The band gaps reported here for 13 crystals that contain zinc are calculated values. I obtained them with PBE0@PBE, as implemented in GPAW 26.7.0, and list them in the table. The structures used here had been relaxed with PBE in advance. I obtained the mean atomic mass from the chemical formula alone, not from the calculations.

```json
[
  {"crystal": "Mg7ZnS8", "structure": "P3m1", "band gap (eV)": 4.9, "mean atomic mass (u)": 31},
  {"crystal": "Zn2Al3GaO8", "structure": "Cm", "band gap (eV)": 4.8, "mean atomic mass (u)": 29},
  {"crystal": "ZnBeO2", "structure": "P3m1", "band gap (eV)": 4.7, "mean atomic mass (u)": 27},
  {"crystal": "MgZnO2", "structure": "Cm", "band gap (eV)": 4.3, "mean atomic mass (u)": 30},
  {"crystal": "Zn3Al2GaIn3O12", "structure": "Cm", "band gap (eV)": 4.1, "mean atomic mass (u)": 41},
  {"crystal": "Zn2BeSeS2", "structure": "P3m1", "band gap (eV)": 3.6, "mean atomic mass (u)": 47},
  {"crystal": "MgZn5O6", "structure": "P3m1", "band gap (eV)": 3.4, "mean atomic mass (u)": 37},
  {"crystal": "Zn3SO2", "structure": "Cmc2_1", "band gap (eV)": 3.4, "mean atomic mass (u)": 43},
  {"crystal": "CdZnS2", "structure": "P3m1", "band gap (eV)": 3.0, "mean atomic mass (u)": 60},
  {"crystal": "Zn4Se3S", "structure": "Cm", "band gap (eV)": 3.0, "mean atomic mass (u)": 66},
  {"crystal": "MgZnCd2O4", "structure": "Cm", "band gap (eV)": 2.6, "mean atomic mass (u)": 47},
  {"crystal": "MgZn3Cd3O7", "structure": "Cm", "band gap (eV)": 2.4, "mean atomic mass (u)": 48},
  {"crystal": "Li2ZnCdP2", "structure": "R3m", "band gap (eV)": 2.3, "mean atomic mass (u)": 42}
]
```

Of the crystals in the table, Mg7ZnS8 has the largest band gap, 4.9 eV, and Li2ZnCdP2 has the smallest, 2.3 eV. Crystals with a higher mean atomic mass tend to have a smaller band gap, although the trend is not strict. I find a departure from this tendency in CdZnS2 and Li2ZnCdP2. The mean atomic mass is 60 u for CdZnS2 and 42 u for Li2ZnCdP2, so it is higher for CdZnS2, yet the band gap of CdZnS2, 3.0 eV, is larger than the 2.3 eV of Li2ZnCdP2. The comparison of Mg7ZnS8 with ZnBeO2 runs against the tendency too: the mean atomic mass is higher for Mg7ZnS8 (31 u) than for ZnBeO2 (27 u), but the band gap of Mg7ZnS8 (4.9 eV) is larger than the 4.7 eV I calculate for ZnBeO2.